Values of mean nearest-neighbour distances in crystals that contain arsenic

This entry gives the calculated mean nearest-neighbour distances for 6 crystals that contain arsenic, obtained with PET-MAD-S 1.6 in UPET. The mean atomic mass does not come from the calculations. It follows from the formula.

\begin{tabular}{lrrr}
\hline
crystal & structure & mean nearest-neighbour distance (Å) & mean atomic mass (u) \\
\hline
In4As3P & I-42m & 2.5948 & 89.4 \\
In3As2P & C222\_1 & 2.5894 & 87.5 \\
PdAsSe & P2\_13 & 2.4642 & 86.8 \\
AlIn3As2P2 & Cm & 2.4939 & 72.9 \\
Ga7As6P & R3m & 2.4332 & 69.2 \\
Ag3AsS4 & I-42m & 2.3367 & 65.8 \\
\hline
\end{tabular}

At 2.5948 Å, the mean nearest-neighbour distance of In4As3P is the largest in the table. The smallest mean nearest-neighbour distance belongs to Ag3AsS4, with 2.3367 Å. A larger mean nearest-neighbour distance generally goes along with a higher mean atomic mass in this table, although the trend is not strict. Against the trend, the mean atomic mass of AlIn3As2P2 is lower than that of PdAsSe, 72.9 u against 86.8 u, although its mean nearest-neighbour distance is larger, 2.4939 Å against 2.4642 Å.